For each of 14 crystals that contain tin, the table gives elastic constant C13, elastic constant C33 and elastic constant C11. Values are results of LDA calculations carried out with SIESTA.

```
crystal            C13 (GPa)  C33 (GPa)  C11 (GPa)
SiGeSn2O8 (I-4m2)     141.62        438      354.6
SnC (R-3m)             36.14        273      229.8
AlSnS2F (P4/mmm)       40.38        221      185.4
CdSnO3 (R32)          117.06        205      268.9
Au3Sn (P-6m2)         123.47        180      187.6
SnPbC2 (P-4m2)         78.30        171      224.9
ZnSnO2 (I4mm)          57.74        164      127.8
SiSn (P3m1)            29.67        139      118.6
PbSnS2 (R-3m)          51.04         94      111.2
LiSnPb (P6_3/mmc)       9.25         90       53.1
GeSnSe2S2 (P3m1)       33.83         45      124.5
SnPbP2 (R3m)           12.00         38       74.8
SiSnC2 (P-6m2)         12.15         36      384.5
PtSn2S6 (P-3m1)        31.42         35      165.5
```

In general, the elastic constant C33 is higher where the elastic constant C13 is higher. The relation is a tendency, not a rule. The tendency does not hold for SnPbC2 compared with SnC. With a higher elastic constant C13 (78.30 GPa, against 36.14 GPa for SnC), SnPbC2 has a lower elastic constant C33, 171 GPa against 273 GPa. The elastic constant C33 ranges from 35 GPa for PtSn2S6 to 438 GPa for SiGeSn2O8. Averaged over the 3 crystals that contain oxygen, the elastic constant C33 is 269 GPa, against 120 GPa for the remaining crystals.